Table of band gap, electron affinity and ionisation energy for films that contain boron

This table contains calculated band gap, electron affinity and ionisation energy for 19 films that contain boron. Method: HSE06@PBE. Code: GPAW. All calculations use structures previously relaxed with PBEsol.

| crystal | crystal structure | film | band gap (eV) | electron affinity (eV) | ionisation energy (eV) |
|---|---|---|---|---|---|
| BN(110) | zinc blende | 14.0 Å | 3.977 | 3.621 | 7.60 |
| GaBSO2(010) | Ima2 | 13.5 Å | 2.248 | 4.763 | 7.01 |
| B4PN3(010) | Cm | 4.1 Å | 2.753 | 4.056 | 6.81 |
| AlB2N3(11-20) | P3m1 | 8.2 Å | 3.646 | 2.571 | 6.22 |
| AlBN2(11-20) | P3m1 | 4.3 Å | 3.186 | 2.650 | 5.84 |
| GaBP2(11-20) | P3m1 | 5.2 Å | 0.721 | 5.042 | 5.76 |
| AlBPN(11-20) | R3m | 6.3 Å | 2.262 | 3.478 | 5.74 |
| BC2N(110) | P222_1 | 7.7 Å | 1.283 | 4.333 | 5.62 |
| Al2BSbAs2(100) | Imm2 | 7.8 Å | 1.379 | 4.217 | 5.60 |
| Al2BP3(100) | I-4m2 | 7.2 Å | 1.020 | 4.508 | 5.53 |
| BAs(110) | zinc blende | 10.1 Å | 1.147 | 4.347 | 5.49 |
| Ba2CaB2O6(100) | C2/m | 12.6 Å | 4.489 | 0.829 | 5.32 |
| BPC2(110) | P222_1 | 8.6 Å | 0.856 | 4.434 | 5.29 |
| AlBBiAs(11-20) | R3m | 3.9 Å | 1.733 | 3.528 | 5.26 |
| AlBP2(11-20) | P3m1 | 10.5 Å | 1.437 | 3.781 | 5.22 |
| AlBAsN(11-20) | R3m | 8.1 Å | 1.337 | 3.851 | 5.19 |
| B2SbAs(11-20) | R3m | 8.9 Å | 0.950 | 4.188 | 5.14 |
| InB3P4C8(110) | – | 11 Å, In at the surface | 0.703 | 4.208 | 4.91 |
| Ca3BN3(110) | P4/mmm | 12.5 Å | 1.678 | 1.726 | 3.40 |

No crystal in the table exceeds GaBP2(11-20) in electron affinity (5.042 eV), and none falls below Ba2CaB2O6(100) (0.829 eV). Crystals with a larger electron affinity tend to have a smaller band gap. Counter to this, GaBSO2(010) combines a larger electron affinity than B2SbAs(11-20) (4.763 eV against 4.188 eV) with a larger band gap (2.248 eV against 0.950 eV). A further exception is BN(110). Its electron affinity of 3.621 eV is larger than the 1.726 eV of Ca3BN3(110), yet its band gap of 3.977 eV is larger than the 1.678 eV of Ca3BN3(110).